## Gap between filled and empty levels and substitution energy of carbon-doped crystals that contain germanium

The table below has 12 carbon-doped crystals that contain germanium in it. The columns are gap between filled and empty levels and substitution energy. None of it is measured. It all comes from PBE runs in GPAW.

```
crystal,crystal structure,defect,gap between filled and empty levels (eV),substitution energy (eV)
Mg2SiGeN4,Pc,"C-doped, cell of 32 atoms",0.54,3.47
Si2GeN4,R3m,"C-doped, cell of 28 atoms",0.00,3.42
Si5GeN8,I-4,"C-doped, cell of 28 atoms",0.89,2.70
Si3Ge3N8,Cc,"C-doped, cell of 28 atoms",0.00,2.48
SiGe3,P3m1,"C-doped, cell of 32 atoms",0.00,2.40
SiGe7,P-43m,"C-doped, cell of 64 atoms",0.00,2.22
Ge,diamond,"C-doped, cell of 32 atoms",0.00,2.21
SiGe,P2/m,"C-doped, cell of 24 atoms",0.02,1.92
Si3Ge,Imm2,"C-doped, cell of 32 atoms",0.00,1.76
Si7Ge3,Imm2,"C-doped, cell of 30 atoms",0.51,1.25
Si5Ge,P-3m1,"C-doped, cell of 36 atoms",0.49,1.12
ZnGeN2,R3m,"C-doped, cell of 28 atoms",0.00,1.10
```

Which crystal has the highest substitution energy? That's C-doped Mg2SiGeN4, at 3.47 eV. The lowest belongs to C-doped ZnGeN2, at 1.10 eV. The gap between filled and empty levels doesn't tell you much about the substitution energy here. They aren't related in any clear way. Now group them. Crystals that contain nitrogen: 5 of them, mean substitution energy 2.63 eV. All the others: mean substitution energy 1.84 eV.

We treat neutral defects only. Atoms are exchanged with the pure elements when we compute the energies.